# Films that contain aluminium: band gap, ionisation energy and electron affinity

For this part of the report we calculated the band gap, ionisation energy and electron affinity of 9 films that contain aluminium using PBEsol+D3(BJ) in VASP 6.6.1, and the results are collected in the table. We did not relax the structures in this step. They had already been relaxed with PBEsol.

```
crystal                 crystal structure                    film  band gap (eV)  ionisation energy (eV)  electron affinity (eV)
Al2Ga2In2Sb3As3(10-10)                  –  7 Å, Sb at the surface          0.148                   4.063                   3.915
Al3InSb3As(11-20)                     R3m                   4.3 Å          0.832                   4.290                   3.458
AlGaAsN(11-20)                       P3m1                  10.6 Å          0.298                   4.481                   4.184
AlGaInAs3(10-10)                        –  7 Å, As at the surface          0.878                   4.926                   4.047
AlBN2(11-20)                         P3m1                  10.0 Å          2.605                   5.063                   2.458
GaAlAs2(010)                       Pmc2_1                   6.9 Å          1.311                   5.183                   3.872
AlGa3In2As6(10-10)                   P31m                   6.1 Å          0.760                   5.198                   4.438
AlGaInP3(11-20)                      P3m1                   4.0 Å          1.907                   5.677                   3.770
AlN(10-10)                       wurtzite                   8.1 Å          2.541                   5.715                   3.174
```

Most of the time, the crystals whose band gap is larger are the ones whose electron affinity is smaller. GaAlAs2(010) and Al3InSb3As(11-20) depart from this pattern. The band gap is larger for GaAlAs2(010) (1.311 eV) than for Al3InSb3As(11-20) (0.832 eV), yet the electron affinity of GaAlAs2(010), at 3.872 eV, is larger than the 3.458 eV found for Al3InSb3As(11-20). The band gap ranges from 0.148 eV for Al2Ga2In2Sb3As3(10-10) up to 2.605 eV for AlBN2(11-20).